Table of band gaps for crystals that contain selenium

For 10 crystals that contain selenium, the table gives the band gaps as calculated with PBEsol+D3(BJ) in Quantum ESPRESSO. The crystal structures had been relaxed with PBE+D3(BJ) beforehand. The mean atomic mass comes from the formula alone, not from the calculations.

\begin{tabular}{lrr}
\hline
crystal & mean atomic mass (u) & band gap (eV) \\
\hline
Al4TeSe2S (P3m1) & 53.2 & 0.597 \\
As2Se3 (P2\_1/c) & 77.4 & 0.749 \\
Sb2Te2Se (R-3m) & 115.5 & 0.000 \\
GeSeS (P3m1) & 61.2 & 0.000 \\
GaInSeS (P3m1) & 73.9 & 0.486 \\
Sb2Te2Se (R3m) & 115.5 & 0.170 \\
MgSe3N (R-3) & 55.0 & 0.000 \\
Sb2Se3 (Pnma) & 96.1 & 0.720 \\
Sn5Se7S3 (Cm) & 82.8 & 0.502 \\
GaIn3Se2S2 (R3m) & 79.5 & 0.495 \\
\hline
\end{tabular}

The band gap does not follow the mean atomic mass in any evident way in this table.